# Calculated electronic permittivity, maximum zone-centre phonon frequency without LO shift, effective electron mass and volume per atom of crystals of space group R-3m that contain nitrogen

Calculations with r2SCAN in the unnamed code gave the electronic permittivity, maximum zone-centre phonon frequency without LO shift, effective electron mass and volume per atom listed here for 7 crystals of space group R-3m that contain nitrogen.

```
crystal      electronic relative permittivity  max. phonon at Γ, no LO shift (cm⁻¹)  electron mass (mₑ)  volume per atom (Å³)
Si5PbN8                                 5.756                                 902.4                0.30                   9.4
ScAlN2                                  7.135                                 702.2                0.39                   9.8
Ca3LiMgB3N6                             4.161                                1791.0                0.41                  12.0
YGaN2                                   8.072                                 604.6                0.43                  12.0
HfSi5N8                                 5.715                                 958.1                0.47                   9.2
ZrSi5N8                                 5.885                                 950.6                0.51                   9.2
CdCN2                                   4.143                                2041.8                0.66                  13.2
```

Of all entries, CdCN2 has the highest maximum zone-centre phonon frequency without LO shift (2041.8 cm⁻¹) and YGaN2 the lowest (604.6 cm⁻¹). A higher electronic permittivity is, as a rule, accompanied by a lower maximum zone-centre phonon frequency without LO shift. Compare ZrSi5N8 and Si5PbN8: the electronic permittivity is 5.885 for ZrSi5N8 and 5.756 for Si5PbN8, while the maximum zone-centre phonon frequency without LO shift is 950.6 cm⁻¹ and 902.4 cm⁻¹. So the crystal with the higher electronic permittivity here has the higher maximum zone-centre phonon frequency without LO shift.